## Surface energy and mean nearest-neighbour distance of films that contain aluminium

Using LAMMPS with MEAM, we computed the surface energy and mean nearest-neighbour distance of 16 films that contain aluminium. The table summarizes the results.

| crystal | crystal structure | film | surface energy (J/m²) | mean nearest-neighbour distance (Å) |
|---|---|---|---|---|
| MgAl7(11-20) | R-3m | 5.8 Å | 0.8 | 2.82 |
| Al5CoNi4(110) | P4/mmm | 8.0 Å | 1.5 | 2.45 |
| Al7Co(110) | P2/m | 9.6 Å | 0.7 | 2.59 |
| AlCoNi(110) | half-Heusler | 5.8 Å | 1.2 | 2.33 |
| AlN(110) | rock salt | 21.5 Å | 2.7 | 2.02 |
| Al4Ni(110) | I4/m | 13.0 Å | 1.3 | 2.54 |
| MgAl(10-10) | R-3m | 6.1 Å | 0.7 | 2.88 |
| Al2Co(11-20) | P-3m1 | 5.5 Å | 1.5 | 2.39 |
| AlPd(110) | P2_13 | 10.3 Å | 1.5 | 2.46 |
| Al6Co(001) | C2/m | 6.3 Å | 1.0 | 2.62 |
| AlFe(110) | CsCl type | 16.3 Å | 1.7 | 2.50 |
| AlCo2Ni(100) | I4/mmm | 5.3 Å | 2.2 | 2.48 |
| Al3Co(111) | Cu3Au type | 6.5 Å | 1.1 | 2.60 |
| MgAl4(001) | C2/m | 12.5 Å | 0.8 | 2.85 |
| AlFe3(110) | Fm-3m | 8.1 Å | 2.1 | 2.46 |
| Al3Ni(010) | P2_1/m | 4.3 Å | 1.3 | 2.42 |

Across the table, surface energy and mean nearest-neighbour distance mostly move in opposite directions, a higher surface energy usually meaning a smaller mean nearest-neighbour distance. AlFe(110) runs against this trend: its surface energy is higher than that of AlCoNi(110) (1.7 J/m² against 1.2 J/m²), yet its mean nearest-neighbour distance, at 2.50 Å, is larger than the 2.33 Å of AlCoNi(110). In this set, the mean nearest-neighbour distance is largest for MgAl(10-10) (2.88 Å) and smallest for AlN(110) (2.02 Å).